We calculated the minimum direct gap and surface energy of 18 films that contain scandium with PBEsol in the unnamed plane-wave code. The table reports the results.

| crystal | crystal structure | film | minimum direct gap (eV) | surface energy (J/m²) |
|---|---|---|---|---|
| Sc2GeTe3Se(010) | Imm2 | 5.8 Å | 0.928 | 0.3 |
| ScTlS2(11-20) | P6_3/mmc | 9.3 Å | 1.232 | 0.6 |
| ScInS2(11-20) | P6_3/mmc | 5.5 Å | 0.898 | 0.7 |
| BaScIO2(100) | Cmcm | 12.1 Å | 1.794 | 1.0 |
| NaLi2Sc3N3Cl3(010) | Cm | 5.0 Å | 2.122 | 1.0 |
| Sc2Si2O7(110) | C2/m | 5.1 Å | 3.772 | 1.0 |
| YSc2N3(110) | I4/mmm | 4.6 Å | 0.283 | 1.1 |
| ScAlN2(110) | P4/mmm | 10.7 Å | 1.226 | 1.1 |
| ScHfTaO6(100) | P4_2nm | 9.6 Å | 3.653 | 1.2 |
| LaScO3(001) | Pnma | 8.5 Å | 3.596 | 1.2 |
| Sc5AlN6(100) | C2/m | 6.6 Å | 0.362 | 1.2 |
| ScAlIn2N4(010) | Cm | 3.4 Å | 1.807 | 1.3 |
| ScTaO4(110) | P2/c | 7.3 Å | 3.546 | 1.4 |
| Sc2GaN3(100) | Cmc2_1 | 16.1 Å | 1.055 | 1.6 |
| Sc4AlN5(100) | I4/m | 13.9 Å | 0.722 | 1.8 |
| YScInN3(11-20) | P3m1 | 10.0 Å | 0.988 | 2.1 |
| Sc2AlInN4(010) | Cm | 6.3 Å | 0.966 | 2.2 |
| Y2ScInN4(010) | C2/m | 5.0 Å | 0.272 | 2.4 |

At 2.4 J/m², the surface energy of Y2ScInN4(010) is the highest in the table. At the other end stands Sc2GeTe3Se(010), with 0.3 J/m². The minimum direct gap and the surface energy show no clear relation in this table. For the 3 crystals that contain yttrium, the mean surface energy is 1.9 J/m². It is 1.2 J/m² for all other crystals.